**Crystals of space group Pmc2_1, band gaps**

For 13 crystals of space group Pmc2_1 I calculated the band gaps with r2SCAN+rVV10, running the calculations in VASP. The table lists the results. I took the crystal structures as relaxed with rev-vdW-DF2 and did not relax them again. The column with the mean atomic mass comes from the formulas, not from the calculations.

| crystal | band gap (eV) | mean atomic mass (u) |
|---|---|---|
| Sn2SeS | 0.7 | 87 |
| Sn2PI | 0.0 | 99 |
| SrGeS2 | 1.0 | 56 |
| GePbS2 | 1.4 | 86 |
| Pb2TeSe | 0.6 | 155 |
| WSnO5 | 1.6 | 55 |
| TiWO5 | 1.5 | 45 |
| Sn2AsI | 0.0 | 110 |
| Sn2TeSe | 0.6 | 111 |
| WCl2O2 | 2.1 | 57 |
| HfWO5 | 1.2 | 63 |
| WMoTe3S | 0.7 | 116 |
| Ge2SeS | 1.1 | 64 |

I see a tendency for crystals with a higher mean atomic mass to have a smaller band gap, with some exceptions. This does not hold for GePbS2 and SrGeS2: GePbS2 has the higher mean atomic mass of the two, 86 u against 56 u, and still the larger band gap, 1.4 eV against 1.0 eV. Although SrGeS2 (56 u) and WCl2O2 (57 u) are close in mean atomic mass, their band gap differs clearly, with 1.0 eV for SrGeS2 against 2.1 eV for WCl2O2. I split the table into the 4 crystals that contain oxygen and the others. The mean band gap is 1.6 eV for the first group and 0.7 eV for the second.